**Density of states near the Fermi level and defect formation energy, calculated for tin vacancies**

Below are 8 tin vacancies with their density of states near the Fermi level and defect formation energy. All values were calculated with PBEsol using Quantum ESPRESSO.

\begin{tabular}{lrrrr}
\hline
crystal & crystal structure & defect & DOS within 0.4 eV of the Fermi level (states/eV per atom) & defect formation energy (eV) \\
\hline
SiSn & R3m & Sn vacancy (site 5 of 5), cell of 29 atoms & 0.2 & 0.12 \\
SiGe2Sn & R3m & Sn vacancy, cell of 27 atoms & 0.2 & 1.79 \\
MgSnSb2 & R3m & Sn vacancy, cell of 27 atoms & 0.3 & 1.23 \\
Sn & diamond & Sn vacancy, cell of 31 atoms & 0.3 & 1.83 \\
TaSnS2 & P6\_3/mmc & Sn vacancy, cell of 31 atoms & 0.4 & 0.97 \\
Sc2Ni2Sn & P4/mbm & Sn vacancy, cell of 29 atoms & 0.7 & 3.10 \\
FeRu2Sn & Heusler & Sn vacancy, cell of 31 atoms & 0.9 & 3.74 \\
Zr3Sn & Pm-3n & Sn vacancy, cell of 31 atoms & 1.3 & 2.68 \\
\hline
\end{tabular}

Where the density of states near the Fermi level is higher, the defect formation energy is mostly higher too. For the Sn vacancy in TaSnS2 and the Sn vacancy in SiGe2Sn the order is different: the Sn vacancy in TaSnS2 has the higher density of states near the Fermi level (0.4 states/eV per atom versus 0.2 states/eV per atom), while its defect formation energy (0.97 eV) is lower than that of the Sn vacancy in SiGe2Sn (1.79 eV). Values of defect formation energy range from 0.12 eV for the Sn vacancy in SiSn to 3.74 eV for the Sn vacancy in FeRu2Sn. All defects are neutral. Their energies refer to atoms exchanged with the pure elements.